The net spin moment per atom outside the frozen 4f shells, band gap on the k-point mesh and formation energy given here for 7 crystals that contain antimony were obtained by calculation, with PBE+U as the method and VASP as the code. A gap below 0.1 eV counts as zero.

```
crystal,structure,"net moment per atom, without frozen 4f (μB)",gap on the k-point mesh (eV),formation energy (eV/atom)
Nd2CrSbO6,I4mm,0.30,2.0,-2.68
Dy2CrSbO7,Imma,0.27,1.9,-3.05
Sm2VSbO7,Imma,0.00,1.5,-3.05
Tm2Mn3Sb3O14,C2/m,0.18,1.2,-2.48
Dy2MnSbO7,Imma,0.36,0.4,-2.96
Nd2Gd3Sb3,P6_3/mcm,0.00,0.0,-0.93
NdGdBiSb3,C2/m,0.00,0.0,-0.72
```

As a broad tendency, the crystals with a larger band gap on the k-point mesh are the ones with a lower formation energy, though not in every case. The tendency does not hold for Nd2CrSbO6 and Sm2VSbO7. Here the crystal with the larger band gap on the k-point mesh is Nd2CrSbO6 (2.0 eV against 1.5 eV), but the formation energy of Nd2CrSbO6 (-2.68 eV/atom) is higher than that of Sm2VSbO7 (-3.05 eV/atom). A mean formation energy of -1.44 eV/atom is found for the 3 crystals that contain neodymium, and one of -2.88 eV/atom for the remaining crystals.